### Table of gap between filled and empty levels and outward shift of the neighbours for point defects in crystals that contain bismuth

Calculated gap between filled and empty levels and outward shift of the neighbours (method PBE+D3(BJ), code GPAW 26.7.0) are tabulated for 6 point defects in crystals that contain bismuth.

| crystal | crystal structure | defect | gap between filled and empty levels (eV) | mean outward shift of neighbours (Å) |
|---|---|---|---|---|
| BiF5 | I4/m | F vacancy (1-fold site), cell of 23 atoms | 0.339 | 0.40 |
| CuBiSCl2 | Cmcm | Bi-on-S antisite, cell of 30 atoms | 0.000 | 0.34 |
| BiSe | P-3m1 | Bi-on-Se antisite (site 3 of 3), cell of 36 atoms | 0.000 | 0.02 |
| BiTeCl | P6_3mc | Bi vacancy, cell of 23 atoms | 0.292 | -0.05 |
| Bi3Te2Se | P3m1 | Bi vacancy (site 2 of 6), cell of 35 atoms | 0.000 | -0.10 |
| BiSCl | Pnma | Bi vacancy, cell of 23 atoms | 0.196 | -0.51 |

No systematic dependence of the gap between filled and empty levels on the outward shift of the neighbours is apparent.